**Calculated density and mean nearest-neighbour distance of crystals of three elements**

For 10 crystals of three elements, the table gives the density and mean nearest-neighbour distance. These are calculated values, obtained with r2SCAN+D4 in the unnamed code. We include the mean atomic mass for reference. It comes from the chemical formula, not from the calculations.

```
crystal           mean atomic mass (u)  density (g/cm³)  mean nearest-neighbour distance (Å)
GaAlN2 (P3m1)                     31.2              4.8                                1.901
Ga2PN (P3m1)                      46.1              5.0                                2.060
AlB2As3 (P-6m2)                   45.6              4.2                                2.092
Ca3Mg3N4 (C2)                     24.9              2.8                                2.154
ZnCdO2 (P4/mmm)                   52.4              7.6                                2.251
Ga2SbAs (P-4m2)                   84.0              5.5                                2.518
Bi2TeO2 (I4/mmm)                 115.5              9.5                                2.553
ZnCd3Se4 (I-42m)                  89.8              6.1                                2.611
InCuI4 (P2/m)                    114.3              5.6                                2.873
CaMg2Bi2 (P-3m1)                 101.3              5.7                                2.988
```

The density is highest for Bi2TeO2, at 9.5 g/cm³, and lowest for Ca3Mg3N4, at 2.8 g/cm³. If we compare two crystals, the one with the higher density will in most cases also have the higher mean atomic mass. One exception: ZnCdO2 has a higher density than InCuI4 (7.6 g/cm³ against 5.6 g/cm³), while its mean atomic mass is lower (52.4 u against 114.3 u). InCuI4 is less dense than ZnCdO2 because its atoms take up more room, 33.7 Å³ per atom against 11.5 Å³. This more than makes up for their greater mass. Of the crystals in the table, 3 contain nitrogen. Their mean density is 4.2 g/cm³, while that of the others is 6.3 g/cm³.